For 8 crystals that contain oxygen, band gaps were calculated with PW91 in VASP 6.6.1. The table sums up what came out. We did not relax the structures in this step. That had already been done with r2SCAN. The mean atomic mass in the table is not a calculated result. It follows directly from the formula.

| crystal | mean atomic mass (u) | band gap (eV) |
|---|---|---|
| HfNb3O8 (Immm) | 48.8 | 0.000 |
| Hf2NbO6 (P-3m1) | 60.7 | 0.000 |
| HfNb3O8 (P-42m) | 48.8 | 0.000 |
| Sn9Pb3O16 (C222) | 69.5 | 0.294 |
| Ba3ZrTi2O9 (P4mm) | 49.5 | 1.829 |
| HfTi3O8 (P-42m) | 37.5 | 2.457 |
| Sr3Zr2SnO9 (Cmmm) | 47.2 | 3.875 |
| ZrHf3O8 (Pmm2) | 62.9 | 4.453 |

If we split the table, the 3 crystals that contain zirconium come to 3.386 eV on average for band gap, and the remaining ones to 0.550 eV. Knowing the band gap of a crystal here tells you little about its mean atomic mass.